## Calculated work function and density of states near the Fermi level of films with (100) faces

The table lists the work function and density of states near the Fermi level of 10 films with (100) faces, all calculated with PBEsol in VASP.

| crystal | crystal structure | film | work function (eV) | DOS within 0.2 eV of the Fermi level (states/eV per atom) |
|---|---|---|---|---|
| LaSi2(100) | I4_1/amd | 6.4 Å | 3.58 | 0.645 |
| Si5Se2O8(100) | – | 10 Å, Se at the surface | 3.70 | 0.070 |
| CaMnBi2(100) | P4/nmm | 4.5 Å | 3.85 | 0.484 |
| ThMn2Ge2(100) | I4/mmm | 6.0 Å | 3.99 | 0.965 |
| RuMo(100) | C2 | 7.0 Å | 4.35 | 1.082 |
| TiTaSi3Ge(100) | C2 | 4.2 Å | 4.41 | 0.467 |
| MnGa2Ni4Re(100) | – | 8 Å, Re at the surface | 4.98 | 1.029 |
| CoCu2(100) | C2/m | 12.2 Å | 5.06 | 1.054 |
| IrRe3(100) | I4/mmm | 5.8 Å | 5.08 | 1.315 |
| Co2NiPt3(100) | C2/m | 13.1 Å | 5.48 | 1.248 |

Crystals with a higher density of states near the Fermi level mostly have a larger work function as well. With a density of states near the Fermi level of 0.645 states/eV per atom, LaSi2(100) exceeds TiTaSi3Ge(100) (0.467 states/eV per atom) in this respect, yet the work function of LaSi2(100), 3.58 eV, is smaller than that of TiTaSi3Ge(100), 4.41 eV. The density of states near the Fermi level ranges from 0.070 states/eV per atom for Si5Se2O8(100) to 1.315 states/eV per atom for IrRe3(100).